Density, formation energy and mean nearest-neighbour distance of crystals that contain niobium

Here I have collected density, formation energy and mean nearest-neighbour distance for 19 crystals that contain niobium. All values were calculated with PBE, using VASP 6.6.1.

```
crystal               density (g/cm³)  formation energy (eV/atom)  mean nearest-neighbour distance (Å)
ZrHf2Ti4NbSi8 (Pmm2)            6.222                       −0.47                                2.642
Ti2NbAl3Co2 (Pmm2)              5.492                       −0.36                                2.590
Hf3TaNbMn (R3m)                12.468                        0.14                                2.591
ZrHfTaNbO8 (Cmm2)               7.427                       −2.97                                2.050
TiNb2Co9 (Cmmm)                 8.913                       −0.20                                2.541
Ba3ZrNbSnO9 (Amm2)              6.472                       −2.75                                2.246
TaNbMo2P4 (P3m1)                8.036                       −0.81                                2.493
Na2NbCuO4 (P-6m2)               3.994                       −1.65                                2.033
CsNaNbSe2 (P3m1)                4.505                       −0.58                                2.876
LiNbO3 (Cmcm)                   3.432                       −2.51                                1.913
TiTaNbNi9 (P4mm)                9.594                       −0.27                                2.573
TaNbP2 (C2/m)                   8.395                       −0.57                                2.461
CaNb2Se6 (P4_2/mnm)             4.744                       −0.81                                2.550
Ti2TaNbSi4 (Pmmm)               6.519                       −0.40                                2.581
NbSnPb2O6 (Fm-3m)               8.501                       −1.65                                2.207
NbV2Si6 (C222)                  4.971                       −0.49                                2.506
YNbSi2 (Pmn2_1)                 5.433                       −0.70                                2.593
Zr2TaNbSi4 (Pmmm)               6.974                       −0.40                                2.647
Ba3SrNb2O9 (P-3m1)              5.683                       −2.91                                2.186
```

Hf3TaNbMn has the highest formation energy here, at 0.14 eV/atom, and ZrHfTaNbO8 the lowest, at −2.97 eV/atom. Crystals with a higher formation energy tend to have a larger mean nearest-neighbour distance as well, though not in every case. Compare TiNb2Co9 and CsNaNbSe2: formation energy −0.20 eV/atom and −0.58 eV/atom, mean nearest-neighbour distance 2.541 Å and 2.876 Å. Here the crystal with the higher formation energy has the smaller mean nearest-neighbour distance, against the trend. A further exception is TiTaNbNi9 compared with ZrHf2Ti4NbSi8. Although TiTaNbNi9 has a higher formation energy (−0.27 eV/atom versus −0.47 eV/atom), its mean nearest-neighbour distance of 2.573 Å is smaller than the 2.642 Å found for ZrHf2Ti4NbSi8. Taking the 6 crystals that contain oxygen separately, their mean formation energy comes to −2.41 eV/atom, while the others average −0.46 eV/atom.